Computed Young's modulus and volume per atom of crystals of space group C2/m

The table lists the Young's modulus and volume per atom of 9 crystals of space group C2/m, which we calculate with MACE-MPA-0 in MACE 0.3.16.

| crystal | Young's modulus (GPa) | volume per atom (Å³) |
|---|---|---|
| Ti3Cr2N5 | 305.99 | 9.015 |
| TaW5N6 | 538.60 | 10.129 |
| MnCoNi6 | 242.90 | 11.210 |
| Fe3Ni8Pt | 262.66 | 11.651 |
| CoNi4Si10 | 153.49 | 13.318 |
| W3MoSi8 | 479.56 | 13.520 |
| PdPt3Si8 | 159.70 | 16.284 |
| Zr2NbAl9 | 233.71 | 16.537 |
| Cd4Te2SeS | 50.59 | 25.548 |

- The volume per atom ranges from 9.015 Å³ for Ti3Cr2N5 to 25.548 Å³ for Cd4Te2SeS.
- Crystals with a higher Young's modulus mostly have a smaller volume per atom.
- One exception involves W3MoSi8 and MnCoNi6. The Young's modulus of W3MoSi8 is higher (479.56 GPa against 242.90 GPa), but its volume per atom is larger (13.520 Å³ against 11.210 Å³).